## Calculated band gaps of crystals of space group Amm2 that contain arsenic

For 6 crystals of space group Amm2 that contain arsenic, we calculated the band gaps with PBEsol, using GPAW 26.7.0. The results are collected in the table below. The crystal structures were relaxed beforehand with r2SCAN, a different method from the one used for these values. Unlike the other columns, the mean atomic mass is simply worked out from the formula.

| crystal | band gap (eV) | mean atomic mass (u) |
|---|---|---|
| In4As3P | 0.0 | 89.38 |
| AlGa2InAs4 | 0.3 | 72.62 |
| Cu8SbAs3 | 0.0 | 71.24 |
| Ga4As3P | 0.7 | 66.83 |
| Al4As3P | 1.2 | 45.46 |
| MgSiAs2O8 | 2.1 | 27.52 |

Down one group (Al4As3P 1.2 eV, Ga4As3P 0.7 eV, In4As3P 0.0 eV), the band gap decreases without exception. In most cases, the crystal with the larger band gap has the lower mean atomic mass. An example that does not fit is AlGa2InAs4, whose band gap (0.3 eV) is larger than that of Cu8SbAs3 (0.0 eV), although its mean atomic mass (72.62 u) is higher than that of Cu8SbAs3 (71.24 u).